**Table of Fermi velocity and density of states near the Fermi level for crystals of three elements**

The following table gives the Fermi velocity and density of states near the Fermi level for 8 crystals of three elements. The values are results of LDA calculations run in SIESTA 5.4.2. Structural relaxation had been performed separately, with r2SCAN, before the values reported here were computed. No calculation is involved in the mean atomic mass, which is fixed by the chemical formula.

| crystal | structure | mean atomic mass (u) | mean Fermi velocity (×10⁵ m/s) | DOS within 0.2 eV of the Fermi level (states/eV per atom) |
|---|---|---|---|---|
| TaCuRu2 | Heusler | 111.66 | 3.0 | 1.263 |
| Li2GaAu | F-43m | 70.14 | 10.4 | 0.294 |
| MoSiC2 | R3m | 37.01 | 3.1 | 0.393 |
| NbSiC2 | R3m | 36.25 | 3.3 | 0.470 |
| AlCoCu | half-Heusler | 49.82 | 2.8 | 0.911 |
| TiMoN2 | R-3m | 42.96 | 5.3 | 0.554 |
| TiTaRu2 | Heusler | 107.74 | 3.2 | 1.001 |
| FeNiPt2 | P4/mmm | 126.17 | 3.0 | 0.957 |

Among the entries, TaCuRu2 has the highest density of states near the Fermi level, at 1.263 states/eV per atom, and Li2GaAu has the lowest density of states near the Fermi level, at 0.294 states/eV per atom. Ordering the crystals by density of states near the Fermi level shows that the mean atomic mass mostly follows. Those with a higher density of states near the Fermi level usually have a higher mean atomic mass. The trend does not hold for all pairs. The density of states near the Fermi level of NbSiC2 is higher than that of Li2GaAu (0.470 states/eV per atom against 0.294 states/eV per atom), but its mean atomic mass is lower (36.25 u against 70.14 u).